Computed transverse speed of sound, mean nearest-neighbour distance and bulk modulus for a set of crystals of two elements

The table below lists the transverse speed of sound, mean nearest-neighbour distance and bulk modulus of 15 crystals of two elements, as calculated with optB88-vdW in VASP 6.6.1.

| crystal | transverse speed of sound (km/s) | mean nearest-neighbour distance (Å) | bulk modulus (GPa) |
|---|---|---|---|
| Li2S (antifluorite) | 4.5 | 2.47 | 41.7 |
| Al3Co (Cu3Au type) | 3.7 | 2.68 | 124.4 |
| AlNi (CsCl type) | 3.4 | 2.50 | 158.6 |
| TiNi3 (Cu3Au type) | 3.4 | 2.55 | 194.3 |
| AlRh (CsCl type) | 3.3 | 2.60 | 196.8 |
| NbIr3 (Cu3Au type) | 3.3 | 2.78 | 313.6 |
| HfB (rock salt) | 2.9 | 2.42 | 174.1 |
| NbRe2 (I4/mmm) | 2.8 | 2.75 | 295.4 |
| ScCu (CsCl type) | 2.7 | 2.81 | 92.3 |
| InP (zinc blende) | 2.6 | 2.58 | 59.9 |
| YGa3 (Cu3Au type) | 2.4 | 3.02 | 66.8 |
| Li2Te (antifluorite) | 2.4 | 2.82 | 26.8 |
| ScBi (rock salt) | 2.1 | 3.01 | 60.5 |
| CuAu3 (Cu3Au type) | 1.3 | 2.86 | 142.8 |
| AgAu3 (Cu3Au type) | 1.2 | 2.93 | 132.1 |

Among all entries, Li2S shows the highest transverse speed of sound and AgAu3 the lowest transverse speed of sound, with values of 4.5 km/s and 1.2 km/s respectively. Across the table, crystals with a larger mean nearest-neighbour distance mostly have a lower transverse speed of sound, although the link is not strict.

The comparison between Al3Co and HfB departs from this pattern, since Al3Co has the larger mean nearest-neighbour distance, 2.68 Å against 2.42 Å, while its transverse speed of sound is higher, 3.7 km/s against 2.9 km/s. Likewise, NbIr3 has a larger mean nearest-neighbour distance than InP (2.78 Å against 2.58 Å), and still the transverse speed of sound of NbIr3 is higher, with 3.3 km/s compared with 2.6 km/s.